Calculated values of density of states near the Fermi level, mean nearest-neighbour distance, work function and surface energy for 9 films with (110) faces that contain aluminium follow. All runs used PBEsol in Quantum ESPRESSO 7.5.

| crystal | crystal structure | film | DOS within 0.2 eV of the Fermi level (states/eV per atom) | mean nearest-neighbour distance (Å) | work function (eV) | surface energy (J/m²) |
|---|---|---|---|---|---|---|
| Al5Ni2IrRu2(110) | P4mm | 4.2 Å | 1.0 | 2.4951 | 4.9 | 2.3 |
| AlRu(110) | CsCl type | 16.8 Å | 0.9 | 2.5690 | 4.8 | 2.6 |
| Al2CoAg(110) | P4/mmm | 8.0 Å | 0.5 | 2.4881 | 4.8 | 1.6 |
| MnAlNi2(110) | Heusler | 8.1 Å | 0.6 | 2.4264 | 4.8 | 2.0 |
| TiAlRu2(110) | Heusler | 4.3 Å | 1.1 | 2.4694 | 4.7 | 2.6 |
| AlCoCuW(110) | P4mm | 7.9 Å | 0.8 | 2.4406 | 4.6 | 2.4 |
| Ta2AlCu(110) | Pmmm | 6.9 Å | 0.9 | 2.7342 | 4.6 | 2.3 |
| ScAlAg2(110) | Heusler | 6.9 Å | 0.6 | 2.7734 | 4.0 | 1.3 |
| Al(110) | fcc | 9.9 Å | 0.5 | 2.7792 | 4.0 | 1.2 |

Mean surface energy: 2.5 J/m² for the 3 crystals that contain ruthenium, 1.8 J/m² for the rest. The density of states near the Fermi level tends to be higher where the surface energy is higher. Compare AlRu(110) and Al5Ni2IrRu2(110): the surface energy is 2.6 J/m² against 2.3 J/m², the density of states near the Fermi level 0.9 states/eV per atom against 1.0 states/eV per atom, so AlRu(110) combines a higher surface energy with a density of states near the Fermi level that is lower.